HSE06 calculations in the unnamed code supply the maximum atomic spin moments for the 8 crystals that contain strontium of this table. Relaxation of the crystal structures was done first, with PBE. Unlike the other columns, the mean atomic mass follows directly from the formula.

```
crystal    structure  mean atomic mass (u)  max. spin moment of an atom (μB)
SrNd4PbO8       Amm2                    71                               2.9
SrEuO2          P2/m                    68                               6.8
BaSrRu2O6      I-42m                    52                               1.2
SrHfFe2O6     P4/mmm                    47                               3.9
SrRuO3          Imma                    47                               1.2
SrHfTi2O6        R32                    46                               0.6
SrCaRuO4        I4mm                    42                               1.1
SrZrTi2O6        R32                    37                               0.6
```

In most cases, a crystal with a higher mean atomic mass also has a larger maximum atomic spin moment. Compared with SrHfFe2O6, BaSrRu2O6 has the higher mean atomic mass (52 u against 47 u) and still the smaller maximum atomic spin moment (1.2 μB against 3.9 μB). The calculations do not establish that each of these crystals can be made, and some exist only on paper.